# Band gaps for crystals of three elements

This table collects 9 crystals of three elements together with their band gaps. The values come from calculations with G0W0@PBE, run in VASP. Before these calculations, the crystal structures had been relaxed with a different method, PBE+D3(BJ). Unlike the other columns, the mean atomic mass is not calculated from the crystal structure but from the formula alone.

| crystal | band gap (eV) | mean atomic mass (u) |
|---|---|---|
| HfSeS (P2_1/m) | 1.3 | 96.51 |
| W2SeS3 (P-3m1) | 1.1 | 90.47 |
| Mo4TeSe7 (Pm) | 0.9 | 88.68 |
| Sc2Te2Se (R3m) | 1.3 | 84.82 |
| WMoS4 (Pmma) | 1.2 | 68.01 |
| Mo4Se3S5 (Pm) | 1.1 | 65.08 |
| SiSeS (P3m1) | 1.4 | 46.37 |
| SiPBr (Ima2) | 2.0 | 46.32 |
| AlB3N4 (Pmm2) | 4.1 | 14.43 |

The band gap runs from 0.9 eV for Mo4TeSe7 up to 4.1 eV for AlB3N4. There is a tendency here: a higher mean atomic mass usually goes along with a smaller band gap. The trend is not followed by HfSeS and Mo4Se3S5. The mean atomic mass of HfSeS is higher (96.51 u, against 65.08 u for Mo4Se3S5), while the band gap of HfSeS, at 1.3 eV, is larger than the 1.1 eV of Mo4Se3S5. On average, the band gap is 1.2 eV for the 6 crystals that contain selenium and 2.4 eV for the remaining ones.